Point defects in crystals that contain aluminium: maximum shift of a host atom and density of states near the Fermi level

For 11 point defects in crystals that contain aluminium, the maximum shift of a host atom and density of states near the Fermi level were calculated with PBEsol using VASP, and the results are collected in the table below.

| crystal | crystal structure | defect | max. shift of a host atom (Å) | DOS within 0.4 eV of the Fermi level (states/eV per atom) |
|---|---|---|---|---|
| AlGaAsN | P3m1 | Ga-on-N antisite, cell of 36 atoms | 0.370 | 0.204 |
| Al4CuRu | P4/mmm | Al vacancy, cell of 23 atoms | 0.342 | 0.369 |
| Al2Cu | antifluorite | N interstitial, cell of 25 atoms | 0.341 | 0.320 |
| AlCu | C2/m | Cu vacancy (site 2 of 3), cell of 29 atoms | 0.273 | 0.211 |
| EuAl9CoPd | P-6m2 | Al vacancy (2-fold site), cell of 23 atoms | 0.191 | 0.528 |
| CaAl2 | cubic Laves | O interstitial, cell of 25 atoms | 0.168 | 0.474 |
| VAl | WC type | V vacancy, cell of 35 atoms | 0.146 | 0.804 |
| MgAl2Cu | Cmcm | Cu vacancy, cell of 31 atoms | 0.111 | 0.286 |
| MnAlCu2 | Heusler | Al-on-Cu antisite, cell of 32 atoms | 0.098 | 0.401 |
| Al3Ag | Cmmm | Ag-on-Al antisite (next to 4 Ag and 8 Al), cell of 32 atoms | 0.059 | 0.356 |
| AlCu3 | Cu3Au type | Cu-on-Al antisite, cell of 32 atoms | 0.017 | 0.290 |

No clear relationship between the maximum shift of a host atom and the density of states near the Fermi level emerges from this table.